The following table gives the Debye temperature, mean nearest-neighbour distance and formation energy of 10 crystals that contain carbon, as calculated in SevenNet with SevenNet-l3i5. No calculation was needed for the mean atomic mass, since it follows from the formula.

```
crystal             mean atomic mass (u)  elastic Debye temperature (K)  mean nearest-neighbour distance (Å)  formation energy (eV/atom)
Zr3CN2 (C2/m)                       52.3                            609                                 2.31                      -1.482
HfVCN (R3m)                         63.9                            583                                 2.15                      -1.079
Ti3Nb3Al2C4 (P3m1)                  43.7                            558                                 2.27                      -0.721
TiNbAlC (P-6m2)                     44.9                            498                                 2.33                      -0.682
TiWCN (R3m)                         64.4                            447                                 2.13                      -0.668
NbWSiC (R3m)                        79.2                            363                                 2.27                      -0.275
NbWC (P3m1)                         96.3                            348                                 2.14                      -0.252
TaNbC2 (P-3m1)                      74.5                            518                                 2.28                      -0.219
Si3SnC2 (P321)                      37.8                            474                                 1.91                       0.331
SnC (zinc blende)                   65.4                            413                                 2.20                       0.746
```

At the upper end of the Debye temperature values is Zr3CN2, with 609 K. At the lower end is NbWC, with 348 K. The Debye temperature and the formation energy mostly move in opposite directions. A crystal with a higher Debye temperature usually has a lower formation energy.

One exception: TaNbC2 has a higher Debye temperature than TiWCN (518 K against 447 K), while the formation energy of TaNbC2 is higher (-0.219 eV/atom against -0.668 eV/atom). Si3SnC2 and NbWSiC likewise go against the tendency. With a Debye temperature of 474 K, Si3SnC2 is above NbWSiC at 363 K. Even so, the formation energy of Si3SnC2 is higher: 0.331 eV/atom against -0.275 eV/atom. The 3 crystals that contain tungsten have a mean Debye temperature of 386 K. For the others, the mean is 522 K.